Calculations with Stillinger-Weber, carried out in LAMMPS, yielded the elastic constant C13, bulk modulus and lattice parameter c of the 9 crystals with the wurtzite structure shown in the table.

```
crystal,C13 (GPa),bulk modulus (GPa),c (Å)
GaN,124.0,205.81,5.21
ZnS,63.2,79.53,6.24
ZnSe,42.4,62.69,6.55
CdS,30.0,61.06,6.74
HgS,49.0,68.59,6.76
CdSe,29.6,53.54,6.99
HgSe,36.4,51.61,7.03
ZnTe,35.9,51.26,7.04
HgTe,30.6,42.31,7.46
```

A higher elastic constant C13 is in general accompanied by a higher bulk modulus. The tendency is not followed by HgSe and CdS. Although the elastic constant C13 of HgSe is higher (36.4 GPa against 30.0 GPa), its bulk modulus is lower than that of CdS (51.61 GPa against 61.06 GPa). Among the crystals listed, GaN has the highest elastic constant C13, at 124.0 GPa, and CdSe the lowest, at 29.6 GPa.